Here we have 9 point defects in crystals that contain nickel, and for each one the table lists the defect formation energy, maximum shift of a host atom and outward shift of the neighbours, which we calculated with PBEsol in VASP.

```
crystal,crystal structure,defect,defect formation energy (eV),max. shift of a host atom (Å),mean outward shift of neighbours (Å)
BaNiRuAs2,I-4m2,"Ru vacancy, cell of 24 atoms",0.5,0.245,-0.238
FeNi,P4/mmm,"Fe vacancy, −4.5% biaxial strain in the (001) plane, cell of 31 atoms",1.6,0.125,-0.042
CoNi3Pd4,R-3m,"Pd-on-Co antisite, cell of 32 atoms",-0.4,0.055,0.048
NiCuSb2,P-3m1,"Cu-on-Ni antisite, cell of 36 atoms",0.8,0.058,0.036
NiS,NiAs type,"S vacancy, cell of 35 atoms",0.3,0.203,0.107
CoNi3Si8,I4/mmm,"Si-on-Ni antisite (site 1 of 2), cell of 24 atoms",3.4,0.096,0.091
NiCu,R-3m,"Cu vacancy, cell of 31 atoms",1.5,0.047,-0.035
NiRhAs,P4/nmm,"Rh-on-Ni antisite, cell of 24 atoms",0.4,0.061,0.042
TaNiSi,half-Heusler,"Ta vacancy, cell of 23 atoms",-0.5,0.085,0.040
```

The maximum shift of a host atom spans from 0.047 Å for the Cu vacancy in NiCu up to 0.245 Å for the Ru vacancy in BaNiRuAs2. Defect formation energy and maximum shift of a host atom don't seem to be connected in any clear way for these crystals. The energies below are for neutral defects, with atoms exchanged with the pure elements.